The table below lists density, formation energy and mean nearest-neighbour distance for 13 crystals of space group I4_1md, calculated with PBE in VASP 6.6.1. The mean atomic mass column is derived from the formula and was not calculated.

```
crystal  density (g/cm³)  mean atomic mass (u)  formation energy (eV/atom)  mean nearest-neighbour distance (Å)
LaPtSi               9.0                 120.7                       -1.16                               2.7010
LaInPb               7.8                 153.6                       -0.35                               3.0902
GePbO4               7.7                  57.3                       -1.13                               1.9434
TaVO4                7.3                  49.3                       -2.62                               1.9850
ZrHfO4               7.2                  55.6                       -3.48                               2.0968
FeSbO4               5.9                  40.3                       -1.32                               1.9363
NaBiSO               5.9                  70.0                       -0.91                               2.4435
VSnO4                5.7                  38.9                       -1.94                               1.9611
Ba2Te3               5.5                 131.5                       -1.36                               3.1964
YNbO4                5.1                  41.0                       -3.10                               2.0143
TiGeO4               5.0                  30.7                       -2.29                               1.9180
VCrO4                4.7                  27.8                       -2.17                               1.8737
TiSiO4               4.1                  23.3                       -2.75                               1.8033
```

The table shows a tendency for mean atomic mass to be higher where mean nearest-neighbour distance is larger. YNbO4 and GePbO4 do not fit this pattern. Mean nearest-neighbour distance is larger for YNbO4 (2.0143 Å against 1.9434 Å), while its mean atomic mass is lower (41.0 u against 57.3 u).